Below are the transverse speed of sound, density and longitudinal speed of sound of 15 crystals of three elements. All values were calculated with PET-OMat-S, using UPET.

```
crystal          structure  transverse speed of sound (km/s)  density (g/cm³)  longitudinal speed of sound (km/s)
Al7InP8              P-3m1                               3.0            3.385                               6.258
TiSi2C3              I-4m2                               4.6            3.388                               9.054
KMnAs               P4/nmm                               1.8            3.904                               2.486
ScTiO3    cubic perovskite                               3.6            4.099                               8.029
LuFe4P12              Im-3                               4.6            5.462                               7.495
La5As4P               Immm                               2.5            5.809                               4.417
ZrNbC2               P-3m1                               4.8            7.088                               8.112
MnFeTe2              P-3m1                               2.3            7.844                               3.714
HfNbO4                P2_1                               3.3            8.059                               6.299
Mn2FeCo5              C2/m                               3.0            8.325                               5.593
ScZnAu                Cmcm                               1.9            9.202                               3.928
Co2Ni2Ag              R-3m                               2.7            9.252                               5.201
MnZnPd2               Pmmm                               2.2            9.365                               4.541
Co2Ni3Pd              P3m1                               3.1            9.474                               5.674
Hf3Ti3N4               R32                               3.5            9.642                               6.137
```

The transverse speed of sound and the longitudinal speed of sound tend to rise together. An exception: Co2Ni3Pd, with a higher transverse speed of sound than Al7InP8 (3.1 km/s against 3.0 km/s), has a longitudinal speed of sound of 5.674 km/s, which is lower than the 6.258 km/s of Al7InP8. The transverse speed of sound ranges from 1.8 km/s for KMnAs to 4.8 km/s for ZrNbC2. Mean transverse speed of sound: 2.3 km/s for the 4 crystals that contain manganese, 3.4 km/s for the rest.